Table of Young's modulus and elastic constant C13 for crystals of space group I-4m2

Below are Young's modulus and elastic constant C13 for 12 crystals of space group I-4m2. Every value comes from PET-OMAD-S calculations done in UPET.

| crystal | Young's modulus (GPa) | C13 (GPa) |
|---|---|---|
| Ga3AsN2 | 136.13 | 97.2 |
| Al2GaAs3 | 92.61 | 49.8 |
| Ga2BSbAs2 | 99.03 | 52.4 |
| AlIn6Sb7 | 55.70 | 36.5 |
| TiWMo2Si8 | 331.79 | 98.9 |
| Al2InAs3 | 78.34 | 49.1 |
| Zn4BeS5 | 98.69 | 63.4 |
| Al3AsN2 | 141.88 | 116.5 |
| In3AsP2 | 75.43 | 48.9 |
| Ge2Pb3C | 48.87 | 40.1 |
| Al2GaSbAs2 | 81.97 | 44.9 |
| In3AsN2 | 79.69 | 83.9 |

The highest Young's modulus in the table belongs to TiWMo2Si8 (331.79 GPa), the lowest Young's modulus to Ge2Pb3C (48.87 GPa). Crystals with a higher Young's modulus tend to have a higher elastic constant C13 as well, though not in every case. Compared with In3AsN2, Al2GaAs3 has a higher Young's modulus, 92.61 GPa against 79.69 GPa, and nevertheless a lower elastic constant C13, 49.8 GPa against 83.9 GPa. A pair worth recording: Al2InAs3 and In3AsN2, nearly matched in Young's modulus (78.34 GPa, 79.69 GPa) but clearly apart in elastic constant C13 (49.1 GPa, 83.9 GPa). Some of these crystals exist only on paper, and the calculations here do not show which of them can be made.